### Films with (11-20) faces and their minimum direct gap and ionisation energy

This table collects calculated minimum direct gap and ionisation energy for 8 films with (11-20) faces, obtained with LDA as implemented in PySCF. Geometries come from an earlier relaxation with r2SCAN.

<table>
<tr><th>crystal</th><th>crystal structure</th><th>film</th><th>minimum direct gap (eV)</th><th>ionisation energy (eV)</th></tr>
<tr><td>Ba2TlPCl2(11-20)</td><td>P-6m2</td><td>4.4 Å</td><td>0.403</td><td>3.24</td></tr>
<tr><td>KBiS2(11-20)</td><td>R-3m</td><td>6.1 Å</td><td>0.736</td><td>4.39</td></tr>
<tr><td>KInS2(11-20)</td><td>R-3m</td><td>5.8 Å</td><td>1.510</td><td>4.63</td></tr>
<tr><td>InBiTe2(11-20)</td><td>R-3m</td><td>4.5 Å</td><td>0.659</td><td>4.71</td></tr>
<tr><td>PdTeSe(11-20)</td><td>P3m1</td><td>3.9 Å</td><td>0.851</td><td>4.78</td></tr>
<tr><td>GeTe(11-20)</td><td>R3m</td><td>4.2 Å</td><td>0.797</td><td>5.06</td></tr>
<tr><td>In4CdSb4S(11-20)</td><td>R3m</td><td>4.5 Å</td><td>1.423</td><td>5.10</td></tr>
<tr><td>Cd2TeSe(11-20)</td><td>P3m1</td><td>6.7 Å</td><td>1.610</td><td>5.81</td></tr>
</table>

Crystals with a higher ionisation energy mostly have a larger minimum direct gap as well. One case against the tendency: GeTe(11-20), with a higher ionisation energy than KInS2(11-20) (5.06 eV against 4.63 eV), has a minimum direct gap of 0.797 eV, which is smaller than the 1.510 eV of KInS2(11-20). With almost equal ionisation energy, 4.63 eV for KInS2(11-20) and 4.71 eV for InBiTe2(11-20), the two differ clearly in minimum direct gap: 1.510 eV against 0.659 eV.